Below are 13 phosphorus-doped crystals that contain oxygen. For each, the maximum gap near the Fermi level and maximum atomic spin moment were calculated. The calculations used r2SCAN in the unnamed code.

```
crystal     crystal structure                     defect  max. gap near the Fermi level (eV)  max. spin moment of an atom (μB)
ZnO                 rock salt  P-doped, cell of 54 atoms                                0.69                              0.26
MgV2O6                   Amm2  P-doped, cell of 36 atoms                                0.76                              0.34
YVO4                   I4_1/a  P-doped, cell of 24 atoms                                0.78                              0.37
Ag3SeNO3                  R3c  P-doped, cell of 32 atoms                                0.90                              0.23
ZnCr2O4              I4_1/amd  P-doped, cell of 28 atoms                                0.93                              2.45
Ba2LaTaO6                 R-3  P-doped, cell of 30 atoms                                1.00                              0.52
TiZnO3                    R3c  P-doped, cell of 40 atoms                                1.06                              0.38
Al4Bi2O9                 Pbam  P-doped, cell of 30 atoms                                1.18                              0.44
ZnWO4                    P2/c  P-doped, cell of 24 atoms                                1.24                              0.32
CaTa4O11               P6_322  P-doped, cell of 32 atoms                                1.36                              0.53
NbAlO4                   C2/m  P-doped, cell of 48 atoms                                1.36                              0.42
YCuO2                    R-3m  P-doped, cell of 52 atoms                                2.10                              0.24
CsBe2BO3F2                R32  P-doped, cell of 36 atoms                                2.60                              0.21
```

For P-doped CsBe2BO3F2, the maximum gap near the Fermi level is 2.60 eV. No other crystal here reaches that. At the other end stands P-doped ZnO, with 0.69 eV. The table shows no clear relation between the maximum gap near the Fermi level and the maximum atomic spin moment.